This table holds calculated densities of states near the Fermi level for 12 crystals that contain platinum. The method was LAK, run in VASP. Before these calculations, each crystal structure had been relaxed with PBE. Bear in mind that the mean atomic mass is not a computed value. The formula fixes it.

| crystal | structure | DOS within 0.2 eV of the Fermi level (states/eV per atom) | mean atomic mass (u) |
|---|---|---|---|
| NiPt | CsCl type | 1.49 | 126.89 |
| Pt2Ge | P6_3/mmc | 0.47 | 154.26 |
| MnFeNi5Pt | Pmmm | 0.36 | 74.92 |
| Co3PtSi4 | R3 | 0.43 | 60.53 |
| Al2CoPt | P4/mmm | 0.29 | 76.99 |
| Pt2Si3 | P-3m1 | 0.39 | 94.88 |
| PdPtSi2 | P2_1/m | 0.25 | 89.42 |
| MnFeCo5Pt | Pmmm | 0.52 | 75.07 |
| PdPtGe2 | Pmn2_1 | 0.25 | 111.69 |
| Cu6PtRh | P-6m2 | 0.50 | 84.91 |
| Co2Cu4PdPt | P4mm | 0.67 | 84.19 |
| CoPtSi4 | R-3m | 0.18 | 61.06 |

Of all the crystals here, NiPt has the highest density of states near the Fermi level: 1.49 states/eV per atom. At the other end sits CoPtSi4, with 0.18 states/eV per atom. There is no clear link between density of states near the Fermi level and mean atomic mass in this table.